Here we look at 10 single layers. For each one, the table gives the electron affinity, ionisation energy and maximum atomic spin moment, calculated with PBE using Quantum ESPRESSO.

| crystal | electron affinity (eV) | ionisation energy (eV) | max. spin moment of an atom (μB) |
|---|---|---|---|
| CrSiTe3 | 4.4 | 5.0 | 3.08 |
| CoBr2 | 5.7 | 5.8 | 2.47 |
| MnI2 | 4.3 | 5.5 | 4.47 |
| MnBiSbTe4 | 4.0 | 4.6 | 4.30 |
| CrI2Cl | 4.7 | 5.9 | 2.79 |
| CuF2 | 6.8 | 7.4 | 0.71 |
| CrCoS2Br2 | 5.6 | 5.8 | 2.62 |
| CrPSe4 | 5.0 | 5.3 | 2.78 |
| MnCl2 | 4.5 | 6.4 | 4.39 |
| CrMoSn2Te6 | 4.7 | 5.0 | 3.19 |

Of all the crystals in the table, MnI2 has the largest maximum atomic spin moment, 4.47 μB, and CuF2 has the smallest, 0.71 μB. As a general tendency, the maximum atomic spin moment is smaller where the electron affinity is larger. The trend is not followed by MnI2 and MnBiSbTe4. The electron affinity of MnI2 is larger (4.3 eV, against 4.0 eV for MnBiSbTe4), while the maximum atomic spin moment of MnI2, at 4.47 μB, is larger than the 4.30 μB of MnBiSbTe4. The crystals that contain manganese, 3 in all, have a mean maximum atomic spin moment of 4.39 μB, while the other crystals have a mean of 2.52 μB.